# Table of mean nearest-neighbour distance, surface energy, work function and density of states near the Fermi level for films that contain niobium

The following table gives calculated mean nearest-neighbour distance, surface energy, work function and density of states near the Fermi level for 13 films that contain niobium. The calculations used PBE as implemented in CP2K 2026.2.

```
crystal	crystal structure	film	mean nearest-neighbour distance (Å)	surface energy (J/m²)	work function (eV)	DOS within 0.2 eV of the Fermi level (states/eV per atom)
Ti2NbN3(010)	Immm	4.3 Å	2.1085	1.3	2.850	0.594
NbW2(001)	I4/mmm	19.4 Å	2.7305	4.4	4.034	1.027
TiNbC(11-20)	P3m1	4.6 Å	2.0555	2.6	3.374	0.687
TaNbC(11-20)	P3m1	4.7 Å	2.1038	3.2	3.547	0.824
NbN(11-20)	WC type	8.8 Å	2.1687	2.9	4.051	0.555
Nb2N(11-20)	P-31m	5.2 Å	2.0891	2.8	3.623	0.893
Nb3B2(100)	P4/mbm	12.4 Å	2.1789	3.2	3.929	0.513
TaNb2CN2(010)	Immm	8.8 Å	2.1580	1.2	3.432	0.453
NbPS(001)	Immm	11.9 Å	2.4672	1.2	5.180	0.308
NbC(001)	rock salt	8.9 Å	2.1434	1.5	3.681	0.391
TaNbN(100)	P4/nmm	4.7 Å	2.0753	2.4	3.785	0.784
NbWSi4(010)	P2_1/m	9.1 Å	2.5841	2.2	4.268	0.570
NbMo5(010)	Cmmm	6.7 Å	2.7044	2.8	4.372	0.979
```

Where the work function is larger, the mean nearest-neighbour distance is usually larger too. One departure from the trend concerns TaNbN(100) and TaNb2CN2(010). The work function is 3.785 eV for TaNbN(100) and 3.432 eV for TaNb2CN2(010), while the mean nearest-neighbour distance is 2.0753 Å and 2.1580 Å respectively, so the mean nearest-neighbour distance of TaNbN(100) is smaller. Likewise, NbPS(001) and NbW2(001) do not follow the pattern. With 5.180 eV, NbPS(001) has the larger work function of the two, compared with 4.034 eV for NbW2(001), yet the mean nearest-neighbour distance of NbPS(001) (2.4672 Å) is smaller than that of NbW2(001) (2.7305 Å). The work function hardly distinguishes NbW2(001) from NbN(11-20), at 4.034 eV and 4.051 eV, whereas the mean nearest-neighbour distance differs clearly: 2.7305 Å against 2.1687 Å. Among the crystals listed, NbW2(001) has the largest mean nearest-neighbour distance, at 2.7305 Å, and TiNbC(11-20) the smallest mean nearest-neighbour distance, at 2.0555 Å.